Computed electron affinity, ionisation energy and band gap for single layers

I computed the electron affinity, ionisation energy and band gap of 6 single layers at the RPBE level with VASP 6.6.1, and the table below summarizes the values. The structures used here are those obtained from an earlier relaxation with PBE.

```
crystal	electron affinity (eV)	ionisation energy (eV)	band gap (eV)
ZrSnS4	6.139	6.52	0.38
HfSnS4	6.101	6.54	0.44
Zr3Se5S	5.006	5.60	0.59
SiGeAsP	3.818	5.49	1.67
Al2SeS	3.821	5.90	2.08
Al4Ga2Se3S3	3.714	5.88	2.17
```

Crystals with a larger band gap tend to have a smaller electron affinity, although the trend is not without exceptions. For Al2SeS and SiGeAsP, the trend is reversed: Al2SeS has the larger band gap of the two (2.08 eV and 1.67 eV), but the electron affinity of Al2SeS (3.821 eV) is larger than that of SiGeAsP (3.818 eV). The band gap ranges from 0.38 eV for ZrSnS4 to 2.17 eV for Al4Ga2Se3S3.